## Calculated values of density, volume per atom and formation energy for crystals of four elements

The density, volume per atom and formation energy shown in the table for 16 crystals of four elements are not measured but computed, using PBEsol+D3 as implemented in SIESTA 5.4.2. Mean atomic mass is included for comparison, but it comes from the formula and not from the calculations.

```
crystal       structure  density (g/cm³)  volume per atom (Å³)  mean atomic mass (u)  formation energy (eV/atom)
Rb2GeSnBr6       P4/mmm            4.028                34.700                 84.17                     -1.5133
Si4GeSnN8            Pm            4.213                11.703                 29.70                     -0.9056
Sb4TeSe3S2           Cm            5.874                25.884                 91.57                     -0.2998
AlGa3Bi2P2         Amm2            5.844                25.431                 89.51                     -0.0718
Al2AgAuS4           I-4            4.988                20.267                 60.88                     -0.7786
Sb4Te2Se3S           Cm            6.153                27.289                101.12                     -0.2318
Bi2Sb2Te3Se3         Pm            7.154                29.740                128.12                     -0.2470
Ca6SiSnO2        P4/mmm            3.374                20.632                 41.93                     -1.7731
Si2Ge3SnN8           Pm            4.891                12.242                 36.06                     -0.5222
SiGe3Sn2N8           Pm            5.276                13.385                 42.53                     -0.2799
K2AgSbCl6         Fm-3m            3.118                27.723                 52.05                     -1.5550
AlGaIn2Se6        P-6m2            5.444                24.408                 80.02                     -0.5128
GaAg2BSe4           I-4            5.966                21.298                 76.52                     -0.2444
AlGaAg2O4         P-6m2            6.868                11.377                 47.06                     -1.8119
GaIn3Bi2As2       P-4m2            6.513                31.294                122.75                     -0.0526
SiGe2SnO8           P-1            5.953                 9.765                 35.00                     -1.9371
```

The formation energy ranges from -1.9371 eV/atom for SiGe2SnO8 up to -0.0526 eV/atom for GaIn3Bi2As2, so these two crystals mark the lowest and the highest formation energy in the table. If we order the crystals by mean atomic mass, we see that those with a higher mean atomic mass mostly also have a higher formation energy, though not in every case. Compare Rb2GeSnBr6 with SiGe3Sn2N8: Rb2GeSnBr6 has the higher mean atomic mass, 84.17 u against 42.53 u, while its formation energy of -1.5133 eV/atom is lower than the -0.2799 eV/atom of SiGe3Sn2N8. Averaged over the 3 crystals that contain oxygen, the formation energy comes to -1.8407 eV/atom. The remaining crystals give a mean of -0.5550 eV/atom. Although Ca6SiSnO2 and SiGe3Sn2N8 hardly differ in mean atomic mass (41.93 u and 42.53 u), they are clearly apart in formation energy, the values being -1.7731 eV/atom for Ca6SiSnO2 and -0.2799 eV/atom for SiGe3Sn2N8.